The table below lists the effective hole mass, effective electron mass and volume per atom of 10 crystals of two elements, all calculated with PBEsol+D3 in GPAW 26.7.0.

| crystal | structure | hole mass (mₑ) | electron mass (mₑ) | volume per atom (Å³) |
|---|---|---|---|---|
| CdS | P6_3mc | 0.3 | 0.119 | 23.967 |
| SnS2 | CdI2 type | 0.6 | 0.352 | 21.714 |
| AlP | zinc blende | 0.3 | 0.313 | 20.244 |
| MgSe | rock salt | 0.3 | 0.285 | 19.823 |
| ZnS | P6_3mc | 0.4 | 0.175 | 18.729 |
| ZnS | wurtzite | 0.4 | 0.178 | 18.699 |
| MgS | rock salt | 0.5 | 0.342 | 17.137 |
| Au2O3 | Fdd2 | 2.0 | 0.882 | 13.057 |
| MgO | rock salt | 0.8 | 0.350 | 9.202 |
| SO3 | R-3c | 1.8 | 0.602 | 7.710 |

- On the whole, the effective hole mass falls as the volume per atom rises: where the volume per atom is larger, the effective hole mass is usually smaller.
- Not every pair follows the trend. Compare SnS2 and ZnS (P6_3mc): the volume per atom is 21.714 Å³ for SnS2 and 18.729 Å³ for ZnS (P6_3mc), while the effective hole mass is 0.6 mₑ and 0.4 mₑ, so here the effective hole mass is larger for the crystal whose volume per atom is larger.
- As for the volume per atom, the two ends of the range are marked by CdS with 23.967 Å³ and by SO3 with 7.710 Å³.